### Results for films that contain niobium, mean nearest-neighbour distance and surface energy

With PET-OMat-S in UPET, the mean nearest-neighbour distance and surface energy were calculated for 7 films that contain niobium. The results are listed in the table.

```
crystal             crystal structure    film  mean nearest-neighbour distance (Å)  surface energy (J/m²)
NbMnAs2(10-10)                  P-3m1  12.4 Å                                 2.52                   0.95
NbGeSb(100)                    P4/nmm   3.7 Å                                 2.71                   1.29
TiNbSi2Ge2(100)                    C2   4.3 Å                                 2.56                   1.37
TiNb3Al2Ru6(10-10)              P-3m1  11.3 Å                                 2.59                   2.46
Nb2CN(100)                       Imm2   9.0 Å                                 2.16                   2.66
Ta2Nb2CN3(11-20)                 P3m1   6.0 Å                                 2.11                   2.66
NbWMoC3(010)                     Amm2   7.4 Å                                 2.13                   3.14
```

At the top of the range in surface energy stands NbWMoC3(010), with 3.14 J/m². At the bottom stands NbMnAs2(10-10), with 0.95 J/m². When the crystals are compared, a larger mean nearest-neighbour distance is usually matched by a lower surface energy. Against this tendency, the surface energy of TiNb3Al2Ru6(10-10) (2.46 J/m²) is higher than that of NbMnAs2(10-10) (0.95 J/m²), although TiNb3Al2Ru6(10-10) has a larger mean nearest-neighbour distance (2.59 Å against 2.52 Å). Averaged over the 3 crystals that contain carbon, the surface energy is 2.82 J/m². Averaged over the others, it is 1.52 J/m².